Films with (11-20) faces compared by band gap and ionisation energy

The 8 films with (11-20) faces in this table are compared by band gap and ionisation energy. The calculations used PBEsol and were run in GPAW 26.7.0.

| crystal | crystal structure | film | band gap (eV) | ionisation energy (eV) |
|---|---|---|---|---|
| MgGeN2(11-20) | R-3m | 7.4 Å | 0.33 | 4.32 |
| GaInSbAs(11-20) | R3m | 10.8 Å | 0.56 | 4.71 |
| ZnHgSeS(11-20) | R3m | 16.3 Å | 0.79 | 5.62 |
| Ga3AsP2(11-20) | P3m1 | 7.8 Å | 1.10 | 5.19 |
| YInTeSe(11-20) | R3m | 6.3 Å | 1.13 | 4.40 |
| YCuSO(11-20) | R3m | 5.7 Å | 1.45 | 3.89 |
| MgZn2S3(11-20) | P3m1 | 7.7 Å | 2.68 | 6.15 |
| Al2B3SbN6(11-20) | – | 9 Å, Sb at the surface | 3.05 | 4.96 |

The table shows no clear relation between band gap and ionisation energy. Of the crystals listed, Al2B3SbN6(11-20) has the largest band gap, 3.05 eV, and MgGeN2(11-20) has the smallest, 0.33 eV.